### Crystals that contain oxygen compared by volume per atom, density and band gap

For 15 crystals that contain oxygen, volume per atom, density and band gap were calculated with rSCAN in VASP 6.6.1 and are tabulated below.

```
crystal                    volume per atom (Å³)  density (g/cm³)  band gap (eV)
Hf2SnPb3O9 (Amm2)                          14.0            9.805          3.237
BiFeO3 (R3c)                               12.6            8.251          0.747
Ba3Zr2HfO9 (P-3m1)                         14.7            6.917          3.833
In2O (Pn-3m)                               21.3            6.397          0.000
BaWO4 (I4_1/a)                             16.7            6.367          5.096
ZrSnO4 (Pnc2)                              12.2            6.234          3.791
SrNbO3 (cubic perovskite)                  13.1            5.784          0.000
TiSnO4 (Pnc2)                              11.1            5.741          3.463
BaSrTi2O6 (Fm-3m)                          12.3            5.605          2.172
Rb2NbVO6 (Fm-3m)                           12.4            5.490          0.817
HfTiV2O8 (C222)                            11.7            5.410          0.000
TiO2 (fluorite)                             9.2            4.816          1.519
ScNbO4 (P2/c)                              11.8            4.734          3.776
CaZrO3 (cubic perovskite)                  13.9            4.294          3.868
MgAl2O4 (spinel)                            9.4            3.604          6.246
```

Extremes of volume per atom: In2O at 21.3 Å³ and TiO2 at 9.2 Å³. Crystals with a higher density mostly have a larger volume per atom as well. Compared with CaZrO3, TiSnO4 has a higher density, 5.741 g/cm³ against 4.294 g/cm³, but a smaller volume per atom, 11.1 Å³ against 13.9 Å³. Mean atomic mass over volume per atom gives the density. In u and Å³, a factor of 1.6605 converts it to g/cm³. The 4 crystals that contain titanium have a mean volume per atom of 11.1 Å³, against 13.8 Å³ for the rest.